## Computed maximum atomic spin moment and gap between filled and empty levels across point defects in crystals that contain oxygen

Each row below is one of 16 point defects in crystals that contain oxygen, with its maximum atomic spin moment and gap between filled and empty levels as calculated by VASP 6.6.1 using r2SCAN+rVV10.

```
crystal,crystal structure,defect,max. spin moment of an atom (μB),gap between filled and empty levels (eV)
CrClO,Pmmn,"O vacancy, cell of 23 atoms",3.0,0.918
NiH2O2,P-3m1,"O vacancy, cell of 44 atoms",1.7,1.979
MoO3,Pnma,25% Fe,1.4,0.000
CuSiO3,Pmma,25% Sn,0.7,1.103
CrO3,Ama2,16.7% N,0.7,0.858
HfSnO4,I4_1md,12.5% N,0.6,1.322
SrBi2O4,C2/m,"Cd-doped, cell of 28 atoms",0.5,0.809
Al3GaO6,R3,"Ge-doped, cell of 40 atoms",0.4,0.480
Mg3Sn5O8,P4mm,"Ga-doped, cell of 32 atoms",0.3,0.589
CeO2,fluorite,"P-doped, cell of 24 atoms",0.3,0.000
Ba2TaAlO6,P4/mmm,"Pb-doped, cell of 40 atoms",0.2,0.172
Sc2Ti2O7,C2/m,25% Pb,0.2,0.106
MgH2O2,P-3m1,"Mg vacancy, cell of 44 atoms",0.2,0.000
MgO,rock salt,"Mg vacancy, cell of 53 atoms",0.2,0.000
SrZrO3,Pnma,25% Na,0.1,0.000
ZrO2,P4_2/nmc,"Sc-doped, cell of 24 atoms",0.1,0.000
```

There is a general trend in the table for the gap between filled and empty levels to be larger where the maximum atomic spin moment is larger. The trend does not hold for MoO3 with 25% Fe and Ga-doped Mg3Sn5O8. MoO3 with 25% Fe has a larger maximum atomic spin moment than Ga-doped Mg3Sn5O8 (1.4 μB and 0.3 μB). Its gap between filled and empty levels of 0.000 eV is still smaller than the 0.589 eV of Ga-doped Mg3Sn5O8.